Calculated surface energy, density of states near the Fermi level and work function of films with (010) faces that contain boron

In what follows, 11 films with (010) faces that contain boron are compared by their surface energy, density of states near the Fermi level and work function, all calculated with PBE in GPAW 26.7.0.

```
crystal      crystal structure   film  surface energy (J/m²)  DOS within 0.2 eV of the Fermi level (states/eV per atom)  work function (eV)
CoNiB2(010)               Amm2  4.4 Å                   2.84                                                       0.70                 4.8
NbMnB2(010)               Amm2  9.6 Å                   3.33                                                       0.70                 4.3
TiNbB2(010)               Amm2  6.6 Å                   3.52                                                       0.78                 3.9
B2AsN(010)                C2/m  3.9 Å                   1.13                                                       0.20                 4.8
VFeB2(010)                Amm2  7.5 Å                   3.59                                                       0.67                 4.4
FeNiB2(010)               Amm2  7.3 Å                   2.88                                                       0.56                 4.7
B3PN2(010)                  Cm  5.3 Å                   1.63                                                       0.05                 5.6
FeCoB(010)                Ima2  7.6 Å                   3.08                                                       0.86                 3.8
FeCoB2(010)               Amm2  7.2 Å                   3.20                                                       0.89                 4.8
Mn2WB4(010)               Immm  7.7 Å                   3.20                                                       0.48                 5.0
CoNiB(010)                Ima2  5.0 Å                   2.71                                                       1.07                 4.3
```

At the top of the range in density of states near the Fermi level stands CoNiB(010) with 1.07 states/eV per atom, while B3PN2(010), with 0.05 states/eV per atom, sits at the bottom. A higher density of states near the Fermi level is, for the most part, accompanied by a smaller work function. For FeCoB2(010), the density of states near the Fermi level of 0.89 states/eV per atom exceeds the 0.70 states/eV per atom of NbMnB2(010), yet its work function is larger, 4.8 eV against 4.3 eV, contrary to the trend. A further exception is found for CoNiB2(010) and FeNiB2(010). CoNiB2(010) has the higher density of states near the Fermi level (0.70 states/eV per atom against 0.56 states/eV per atom), yet its work function of 4.8 eV is larger than the 4.7 eV of FeNiB2(010). The 4 crystals that contain cobalt have a mean density of states near the Fermi level of 0.88 states/eV per atom, the others one of 0.49 states/eV per atom.